**Density and mean nearest-neighbour distance of crystals that contain silver**

The following table holds calculated values. It gives the density and mean nearest-neighbour distance for 13 crystals that contain silver. The calculations used PET-OMat-S in UPET 0.3.1. Unlike the other columns, the mean atomic mass does not come from the calculations. It is read off the formula.

```json
[
  {"crystal": "CdAg2SnTe2Se2", "structure": "Fmm2", "density (g/cm³)": 5.6, "mean atomic mass (u)": 108, "mean nearest-neighbour distance (Å)": 2.6965},
  {"crystal": "K5AgTe3", "structure": "P-62m", "density (g/cm³)": 2.8, "mean atomic mass (u)": 76, "mean nearest-neighbour distance (Å)": 3.1804},
  {"crystal": "Zr3Ag3Hg2", "structure": "Pmm2", "density (g/cm³)": 10.1, "mean atomic mass (u)": 125, "mean nearest-neighbour distance (Å)": 2.9599},
  {"crystal": "Ag3Sn", "structure": "Pmmn", "density (g/cm³)": 9.4, "mean atomic mass (u)": 111, "mean nearest-neighbour distance (Å)": 2.9790},
  {"crystal": "NaVAgF6", "structure": "F-43m", "density (g/cm³)": 3.1, "mean atomic mass (u)": 33, "mean nearest-neighbour distance (Å)": 2.0674},
  {"crystal": "FeAgSeO", "structure": "R3m", "density (g/cm³)": 6.7, "mean atomic mass (u)": 65, "mean nearest-neighbour distance (Å)": 2.3922},
  {"crystal": "Li3Nd2Ag", "structure": "R-3m", "density (g/cm³)": 5.0, "mean atomic mass (u)": 70, "mean nearest-neighbour distance (Å)": 3.0508},
  {"crystal": "Li3Ag2", "structure": "P4/mmm", "density (g/cm³)": 4.7, "mean atomic mass (u)": 47, "mean nearest-neighbour distance (Å)": 2.7623},
  {"crystal": "GaAg3Au3Sb", "structure": "R3m", "density (g/cm³)": 12.1, "mean atomic mass (u)": 138, "mean nearest-neighbour distance (Å)": 2.8175},
  {"crystal": "MgAgSb", "structure": "P4/nmm", "density (g/cm³)": 6.2, "mean atomic mass (u)": 85, "mean nearest-neighbour distance (Å)": 2.9270},
  {"crystal": "Mg2ZnAg", "structure": "Heusler", "density (g/cm³)": 5.1, "mean atomic mass (u)": 55, "mean nearest-neighbour distance (Å)": 2.8698},
  {"crystal": "Cu3Ag3Sn2", "structure": "P4mm", "density (g/cm³)": 9.1, "mean atomic mass (u)": 94, "mean nearest-neighbour distance (Å)": 2.7767},
  {"crystal": "Ag3BrCl2", "structure": "P-6m2", "density (g/cm³)": 5.6, "mean atomic mass (u)": 79, "mean nearest-neighbour distance (Å)": 2.8300}
]
```

No crystal in the table has a density above that of GaAg3Au3Sb, which is 12.1 g/cm³. None has a density below that of K5AgTe3, which is 2.8 g/cm³. The table shows a tendency. The density mostly grows with the mean atomic mass. K5AgTe3 and Mg2ZnAg form an exception. K5AgTe3 has the higher mean atomic mass of the two, with 76 u against 55 u. Its density, however, is lower, with 2.8 g/cm³ against 5.1 g/cm³. For K5AgTe3, the volume per atom is 44.994 Å³. For Mg2ZnAg, it is 18.194 Å³. This gap in volume makes K5AgTe3 less dense, even with its heavier atoms. Density is simply mean atomic mass over volume per atom.